The table lists 11 crystals of space group R3m with their maximum zone-centre phonon frequency without LO shift and minimum optical phonon frequency, all calculated with RPBE in SIESTA 5.4.2.

| crystal | max. phonon at Γ, no LO shift (cm⁻¹) | min. optical phonon at Γ (cm⁻¹) |
|---|---|---|
| Mg4TeSe3 | 316.1 | 34.11 |
| MgSnAs2 | 297.7 | 48.05 |
| AlInAs2 | 336.4 | 58.47 |
| MgHgTeSe | 271.9 | 22.21 |
| Mg2Zn3Cd2Se7 | 308.0 | 24.45 |
| AlInBi2 | 261.9 | 29.47 |
| ZnHgTeSe | 186.7 | 18.63 |
| Li3GaIn | 359.9 | 104.19 |
| ScGaO3 | 657.7 | 90.04 |
| Si3Sn | 460.1 | 82.64 |
| CdPbTeSe | 118.2 | 41.71 |

No crystal here has a maximum zone-centre phonon frequency without LO shift above that of ScGaO3, which is 657.7 cm⁻¹, and none has one below that of CdPbTeSe, which is 118.2 cm⁻¹. As a tendency, the crystals with the higher maximum zone-centre phonon frequencies without LO shift are also those with the higher minimum optical phonon frequencies, with some exceptions. Compare MgHgTeSe and CdPbTeSe: the maximum zone-centre phonon frequency without LO shift is 271.9 cm⁻¹ for MgHgTeSe and 118.2 cm⁻¹ for CdPbTeSe, while the minimum optical phonon frequency is 22.21 cm⁻¹ and 41.71 cm⁻¹. So here the higher maximum zone-centre phonon frequency without LO shift goes with the lower minimum optical phonon frequency. The 4 crystals that contain tellurium have a mean maximum zone-centre phonon frequency without LO shift of 223.2 cm⁻¹, the others one of 383.1 cm⁻¹.